Consider the 17 crystals that contain germanium in the table below, whose Debye temperature, volume per atom and formation energy have been obtained from PBEsol calculations run in VASP.

```
crystal         structure  elastic Debye temperature (K)  volume per atom (Å³)  formation energy (eV/atom)
Ge2SnTe2Se           P3m1                          244.9                  26.3                       −0.21
MgGeAs2             I-42d                          279.9                  24.6                       −0.23
Si7GeSn2             Imm2                          410.9                  22.8                        0.10
Mg6SiGeSn            Imm2                          420.4                  22.6                       −0.21
MgCdGe2P4             I-4                          350.6                  22.0                       −0.19
Si5Ge3               Amm2                          483.2                  21.0                        0.01
GeS                   R3m                          359.2                  19.3                       −0.28
LiAlGe       half-Heusler                          497.4                  17.6                       −0.30
MoGe              WC type                          438.3                  15.6                       −0.11
CoSiGe             P4/nmm                          395.5                  13.5                       −0.37
CoSiGe             P4/mmm                          424.3                  13.5                       −0.38
FeSiGe             I4/mmm                          567.1                  13.1                       −0.31
Ti3Co3Si2Ge         P-62m                          561.0                  12.8                       −0.79
ZnGeN2               P3m1                          537.9                  11.5                       −0.14
Ge3SnO8              Immm                          639.5                  10.1                       −1.75
Zn3Si2GeN6           C2/m                          685.0                   8.9                       −0.32
TiSi2GeO8             P-1                          911.6                   8.9                       −2.60
```

The Debye temperature and the volume per atom tend to move in opposite directions: where the Debye temperature is higher, the volume per atom is usually smaller. A case that runs against it is Si5Ge3, whose Debye temperature of 483.2 K exceeds the 395.5 K of CoSiGe (P4/nmm), while its volume per atom of 21.0 Å³ is larger than the value for CoSiGe (P4/nmm), 13.5 Å³.